Listed below are linear thermal expansion coefficient at 300 K, heat capacity at 300 K and Young's modulus for 6 crystals of space group Pm-3m that contain hydrogen. None of the values is measured, since all come from PET-OMAD-S calculations in UPET.

\begin{tabular}{lrrr}
\hline
crystal & linear thermal expansion at 300 K (×10⁻⁶/K) & isobaric heat capacity at 300 K (J/(K·mol of atoms)) & Young's modulus (GPa) \\
\hline
K4HF3 & 41.5 & 23.64 & 39.4 \\
Na4HF3 & 40.1 & 22.35 & 71.1 \\
K4H3Cl & 13.9 & 21.36 & 26.4 \\
LuTi3H8 & 8.8 & 9.82 & 95.1 \\
Lu3TiH8 & 7.8 & 10.94 & 176.0 \\
Ti3NbH8 & 3.2 & 9.39 & 26.1 \\
\hline
\end{tabular}

- K4HF3 shows the largest linear thermal expansion coefficient at 300 K in the table, with 41.5 ×10⁻⁶/K. Ti3NbH8 lies at the other end, with 3.2 ×10⁻⁶/K.
- Crystals with a larger linear thermal expansion coefficient at 300 K tend to have a higher heat capacity at 300 K.
- A counterexample is found in LuTi3H8 and Lu3TiH8. With 8.8 ×10⁻⁶/K against 7.8 ×10⁻⁶/K, LuTi3H8 has the larger linear thermal expansion coefficient at 300 K. With 9.82 J/(K·mol of atoms) against 10.94 J/(K·mol of atoms), its heat capacity at 300 K is still lower than that of Lu3TiH8.
- Crystals that contain titanium number 3 in this table. Their mean linear thermal expansion coefficient at 300 K is 6.6 ×10⁻⁶/K, compared with 31.8 ×10⁻⁶/K for the others.